For this table we calculated the band gaps of 14 crystals that contain tin, using G0W0@PBEsol as implemented in VASP. Structure relaxation was done in an earlier step, using rev-vdW-DF2. The mean atomic mass column needs no calculation of its own, since the formula fixes it. Keep in mind that these results say nothing about whether each crystal can be made. Some are known only from calculations.

\begin{tabular}{lrrr}
\hline
crystal & structure & band gap (eV) & mean atomic mass (u) \\
\hline
MgSnS2 & P4mm & 1.322 & 51.8 \\
GeSnO2 & P4mm & 1.231 & 55.8 \\
CdSnO2 & Cm & 1.442 & 65.8 \\
CdSn3O4 & Cm & 1.227 & 66.6 \\
BaSn3O4 & Cm & 1.201 & 69.7 \\
PtSnS4 & P3m1 & 1.218 & 73.7 \\
GeSnSeS & Pm & 0.837 & 75.6 \\
Sn2AsF & Pmn2\_1 & 0.565 & 82.8 \\
GeSnSe2 & Pmc2\_1 & 0.843 & 87.3 \\
GeSnSe2 & P2\_1/m & 0.753 & 87.3 \\
Sn4Se3S & Pm & 0.868 & 93.0 \\
Sn4TeSeS2 & Pm & 0.654 & 93.2 \\
Ge2Sn2Te2SeS & Pm & 0.539 & 93.6 \\
SnPbSeS & Pm & 0.783 & 109.2 \\
\hline
\end{tabular}

Looking at band gap and mean atomic mass side by side, most crystals with a larger band gap show a lower mean atomic mass. One exception is Sn4Se3S. Its band gap is larger than that of Sn2AsF (0.868 eV against 0.565 eV), yet its mean atomic mass is higher (93.0 u against 82.8 u). SnPbSeS likewise does not follow the tendency when set against Sn4TeSeS2. With 0.783 eV, its band gap is larger than the 0.654 eV of Sn4TeSeS2, while its mean atomic mass is higher, at 109.2 u compared with 93.2 u. At the upper end of the band gap range is CdSnO2, with 1.442 eV. At the lower end is Ge2Sn2Te2SeS, with 0.539 eV. Averaged over the 4 crystals that contain oxygen, the band gap is 1.275 eV. For the remaining crystals it is 0.838 eV.